### Calculated minimum direct gap, electron affinity and ionisation energy for films with (11-20) faces

For this exercise we calculated the minimum direct gap, electron affinity and ionisation energy of 10 films with (11-20) faces with HSE06@PBE, using GPAW 26.7.0, and collected the results in the table. Keep in mind that the geometries come from an r2SCAN relaxation carried out beforehand.

| crystal | crystal structure | film | minimum direct gap (eV) | electron affinity (eV) | ionisation energy (eV) |
|---|---|---|---|---|---|
| Ba2PCl(11-20) | R-3m | 9.2 Å | 1.87 | 1.6 | 3.4 |
| KLuS2(11-20) | R-3m | 6.0 Å | 3.05 | 1.9 | 5.0 |
| SiGe3(11-20) | R3m | 9.9 Å, H-capped | 1.61 | 3.1 | 4.7 |
| GaAlN2(11-20) | P3m1 | 6.3 Å | 3.51 | 3.2 | 6.7 |
| MgZnO2(11-20) | P3m1 | 9.8 Å | 3.87 | 3.3 | 7.2 |
| InP(11-20) | wurtzite | 4.2 Å | 2.70 | 3.3 | 6.0 |
| PbS(11-20) | P6_3mc | 8.2 Å | 2.02 | 3.3 | 5.0 |
| GaAlAs2(11-20) | R3m | 4.0 Å | 2.63 | 3.4 | 5.9 |
| AlInSbP(11-20) | P3m1 | 4.2 Å | 2.51 | 3.4 | 5.8 |
| AlSb(11-20) | wurtzite | 10.9 Å | 1.98 | 3.6 | 5.3 |

Crystals with a higher ionisation energy mostly have a larger minimum direct gap as well, although this is a tendency rather than a strict rule. The tendency does not hold for AlInSbP(11-20) and KLuS2(11-20). The ionisation energy of AlInSbP(11-20) is higher, 5.8 eV against 5.0 eV, but its minimum direct gap, 2.51 eV, is smaller than that of KLuS2(11-20), 3.05 eV. Of the crystals in the table, MgZnO2(11-20) has the largest minimum direct gap, 3.87 eV, and SiGe3(11-20) has the smallest, 1.61 eV.